**Results for crystals that contain indium: minimum direct gaps**

Calculations with G0W0@PBE in VASP 6.6.1 gave the minimum direct gaps shown below for 17 crystals that contain indium. The crystal structures were relaxed beforehand with a different method, PBE. The column for mean atomic mass follows directly from each formula and involves no calculation of the crystal.

```
crystal            minimum direct gap (eV)  mean atomic mass (u)
AlGa2InO6 (P-3m1)                      3.6                 37.72
ScInSi2O7 (C2)                         5.5                 29.81
Sc2AlIn3N6 (P1)                        2.4                 45.45
Al2InN3 (Immm)                         3.4                 35.13
ScInN2 (Pmmn)                          2.5                 46.95
GaInO3 (R-3)                           3.0                 46.51
AlIn2SbP2 (I-4m2)                      0.8                 73.39
ScAlIn2N4 (P3m1)                       1.5                 44.70
InBN2 (P-4m2)                          1.4                 38.41
ScInN2 (P-4m2)                         2.6                 46.95
AlInO3 (Cc)                            4.2                 37.96
Al2InN3 (P-3m1)                        3.7                 35.13
GaInAsP (Cm)                           0.7                 72.61
AlIn2P3 (I-4m2)                        1.8                 58.26
MgIn2SiO6 (P-6m2)                      1.7                 37.80
AlGaInN3 (Imm2)                        1.9                 42.26
Al2GaInN4 (Pm)                         2.7                 36.82
```

- Most crystals with a higher mean atomic mass show a smaller minimum direct gap.
- GaInO3 departs from the tendency relative to MgIn2SiO6: a higher mean atomic mass (46.51 u against 37.80 u) with a larger minimum direct gap (3.0 eV against 1.7 eV).
- AlInO3 and MgIn2SiO6 have nearly the same mean atomic mass (37.96 u and 37.80 u) but clearly different minimum direct gaps (4.2 eV and 1.7 eV).

The calculations do not address whether these crystals can all be made. Some have not been made.